**Calculated surface energy and band gap of films that contain indium**

We start with a table of 10 films that contain indium. Its columns show the surface energy and band gap, each calculated with VASP at the r2SCAN level.

\begin{tabular}{lrrrr}
\hline
crystal & crystal structure & film & surface energy (J/m²) & band gap (eV) \\
\hline
AlInO3(11-20) & R3m & 6.5 Å & 1.44 & 2.2 \\
V2In(100) & I4/mmm & 4.7 Å & 2.03 & 0.0 \\
Ga2InSb3(100) & I-4m2 & 8.8 Å & 0.50 & 0.7 \\
Al2InSb3(100) & I-4m2 & 8.9 Å & 0.56 & 1.0 \\
In2Au(110) & antifluorite & 4.6 Å & 0.64 & 0.0 \\
GaIn5N6(10-10) & P31m & 10.4 Å & 1.56 & 0.6 \\
Sc5InN6(100) & C2/m & 9.6 Å & 2.86 & 1.0 \\
InHO2(100) & Pmn2\_1 & 5.0 Å & 1.50 & 1.9 \\
InAs(110) & rock salt & 16.0 Å & 0.59 & 0.0 \\
Al4InSb4P(100) & I-4 & 4.8 Å & 0.98 & 0.0 \\
\hline
\end{tabular}

The surface energy ranges from 0.50 J/m² for Ga2InSb3(100) up to 2.86 J/m² for Sc5InN6(100). Knowing the surface energy of a crystal in this table tells us little about its band gap. If we pick out the 3 crystals that contain antimony, their average surface energy is 0.68 J/m². For the others, it is 1.52 J/m².